# Results for films with (10-10) faces: work function and density of states near the Fermi level

The table below lists the work function and density of states near the Fermi level of 9 films with (10-10) faces. All values were calculated with PBE in CP2K 2026.2. The calculations start from structures that were relaxed earlier with PBEsol.

| crystal | crystal structure | film | work function (eV) | DOS within 0.2 eV of the Fermi level (states/eV per atom) |
|---|---|---|---|---|
| Re2N(10-10) | P6_3/mmc | 4.9 Å | 5.075 | 0.5 |
| PtRh(10-10) | R-3m | 4.7 Å | 5.279 | 1.8 |
| Ta5NbN6(10-10) | P-62m | 13.5 Å | 4.692 | 0.4 |
| TaNb2C3(10-10) | P-3m1 | 8.2 Å | 4.128 | 0.4 |
| LiC6(10-10) | P6/mmm | 7.5 Å | 5.626 | 0.3 |
| PtTeSe(10-10) | P-3m1 | 10.2 Å | 4.897 | 0.3 |
| MoN(10-10) | NiAs type | 5.0 Å | 4.935 | 0.6 |
| AlNi(10-10) | R-3m | 3.9 Å | 4.565 | 0.7 |
| CaMg2(10-10) | P6_3/mmc | 10.8 Å | 3.061 | 0.8 |

At 5.626 eV, the work function of LiC6(10-10) is the largest in this set, while CaMg2(10-10) has the smallest work function, 3.061 eV. In this table, the work function and the density of states near the Fermi level show no clear relation to each other.